For 11 crystals of space group Cm, the volume per atom and Poisson's ratio were calculated with PET-OMat-S, using UPET 0.3.1, and the results are collected in the table.

| crystal | volume per atom (Å³) | Poisson's ratio |
|---|---|---|
| ZrHf2Ti2N5 | 11.0 | 0.27 |
| LuScC3N6 | 11.7 | 0.30 |
| Fe3CoNiPd | 12.2 | 0.33 |
| Al2Ga2PN3 | 13.3 | 0.26 |
| AlGa2As2N | 18.8 | 0.24 |
| Al5InP6 | 21.7 | 0.26 |
| AlGa5As6 | 23.8 | 0.23 |
| Al2Ga3InAs5P | 24.1 | 0.25 |
| Zn2Cd3Te2Se2S | 28.7 | 0.32 |
| AlGa2In3Te6 | 28.7 | 0.30 |
| Ge2SnPb | 31.7 | 0.27 |

Of all crystals in the table, Fe3CoNiPd has the highest Poisson's ratio, at 0.33, and AlGa5As6 the lowest, at 0.23. Sorting by Poisson's ratio does not put the volume per atom values into any recognisable order.